## Band gaps computed for crystals of space group C2

We calculate the band gaps of 9 crystals of space group C2 with PBE+U in VASP 6.6.1, and the following table reports the results. The crystal structures used here come from an earlier relaxation with PBE. We derive the mean atomic mass from the formula alone, not from the calculations.

| crystal | band gap (eV) | mean atomic mass (u) |
|---|---|---|
| In2Cu2TeSe2S | 0.27 | 84.3 |
| In2Cu2Se3S | 0.31 | 78.2 |
| Zr2HfTiSi4O16 | 2.86 | 32.4 |
| TiGe2O6 | 4.06 | 32.1 |
| Si2SnO6 | 3.24 | 30.1 |
| Ti2GeO6 | 4.04 | 29.4 |
| ZrSi2O6 | 5.17 | 27.0 |
| Si2GeO6 | 4.55 | 25.0 |
| TiSi2O6 | 4.46 | 22.2 |

- For the band gap, ZrSi2O6 marks the upper end of the table at 5.17 eV, and In2Cu2TeSe2S marks the lower end at 0.27 eV.
- The table shows a general tendency for the band gap to drop as the mean atomic mass grows.
- One exception concerns ZrSi2O6 and TiSi2O6: ZrSi2O6 has the higher mean atomic mass, 27.0 u compared with 22.2 u, but its band gap, 5.17 eV, is larger than the 4.46 eV of TiSi2O6.
- The 5 crystals that contain silicon have a mean band gap of 4.06 eV, the others one of 2.17 eV.